The mean nearest-neighbour distance and lattice parameter c of crystals of space group P6_3mc that contain carbon

For 6 crystals of space group P6_3mc that contain carbon, the following table gives the mean nearest-neighbour distance and lattice parameter c. All values were calculated with CHGNet 0.3.0, using the chgnet package.

<table>
<tr><th>crystal</th><th>mean nearest-neighbour distance (Å)</th><th>c (Å)</th></tr>
<tr><td>TiC</td><td>2.06</td><td>8.7552</td></tr>
<tr><td>HfC</td><td>2.19</td><td>9.2486</td></tr>
<tr><td>TiSiC2</td><td>1.92</td><td>10.4445</td></tr>
<tr><td>HfSiC2</td><td>1.94</td><td>10.9847</td></tr>
<tr><td>WSiC2</td><td>1.92</td><td>11.1661</td></tr>
<tr><td>SnC</td><td>2.20</td><td>11.7702</td></tr>
</table>

No crystal in the table exceeds SnC in lattice parameter c, which reaches 11.7702 Å there, and none falls below TiC, at 8.7552 Å. Ordering the crystals by mean nearest-neighbour distance does not bring any evident order to their lattice parameter c. Compare HfC and SnC. Their mean nearest-neighbour distance is almost equal, at 2.19 Å and 2.20 Å, whereas the lattice parameter c is 9.2486 Å for the one and 11.7702 Å for the other.